# Table of surface energy and mean nearest-neighbour distance for films with (001) faces

Calculations with CHGNet 0.3.0, carried out in the chgnet package, gave the surface energy and mean nearest-neighbour distance of 13 films with (001) faces shown in the table.

```
crystal	crystal structure	film	surface energy (J/m²)	mean nearest-neighbour distance (Å)
Au(001)	fcc	4.2 Å	0.4	2.836
HfTe2(001)	Fd-3m	5.6 Å	0.1	2.832
Si(001)	I4_1/amd	4.6 Å	0.5	2.434
CsCl(001)	rock salt	7.1 Å	0.1	3.540
GaP(001)	rock salt	7.6 Å	0.2	2.510
CaMoO4(001)	I4_1/a	5.7 Å	0.3	1.894
SnO2(001)	Pbcn	5.3 Å	1.0	2.021
MgTa2O6(001)	P4_2/mnm	4.6 Å	2.2	1.873
MnP(001)	Pnma	8.8 Å	0.9	2.289
Ti(001)	fcc	10.1 Å	0.8	2.813
Co(001)	fcc	3.5 Å	1.6	2.365
FeSi(001)	P2_13	4.4 Å	1.1	2.274
YCrO3(001)	Pnma	5.2 Å	1.1	2.022
```

When the crystals were compared pairwise, the one with the higher surface energy usually had the smaller mean nearest-neighbour distance. An exception was Co(001), whose surface energy of 1.6 J/m² exceeded the 0.3 J/m² of CaMoO4(001), while its mean nearest-neighbour distance of 2.365 Å was larger than the 1.894 Å of CaMoO4(001).